# Fermi velocity, density of states near the Fermi level, density and lattice parameter a for crystals of the CsCl type

For 9 crystals of the CsCl type, the Fermi velocity, density of states near the Fermi level, density and lattice parameter a were calculated in VASP 6.6.1 with rev-vdW-DF2. The results are tabulated here.

```
crystal  mean Fermi velocity (×10⁵ m/s)  DOS within 0.2 eV of the Fermi level (states/eV per atom)  density (g/cm³)  a (Å)
LaZn                               4.16                                                        1.0            6.536  3.730
LuMg                               3.74                                                        1.1            6.583  3.691
YCl                                7.44                                                        0.4            5.078  3.439
MgAg                              13.25                                                        0.3            6.110  3.300
InRh                               3.79                                                        0.6           10.875  3.215
TiMo                               4.20                                                        1.7            7.684  3.144
RhW                                4.00                                                        1.7           15.728  3.117
FePt                               3.05                                                        1.4           14.908  3.035
CoGe                               3.25                                                        0.7            8.770  2.921
```

In most cases, the density is lower where the lattice parameter a is larger. LaZn has a larger lattice parameter a than YCl (3.730 Å against 3.439 Å). Its density is nevertheless higher: 6.536 g/cm³ against 5.078 g/cm³. Likewise, LuMg has a larger lattice parameter a than MgAg (3.691 Å, 3.300 Å), and still its density of 6.583 g/cm³ is higher than the 6.110 g/cm³ found for MgAg. LaZn has the largest lattice parameter a in the table (3.730 Å), and CoGe has the smallest lattice parameter a (2.921 Å).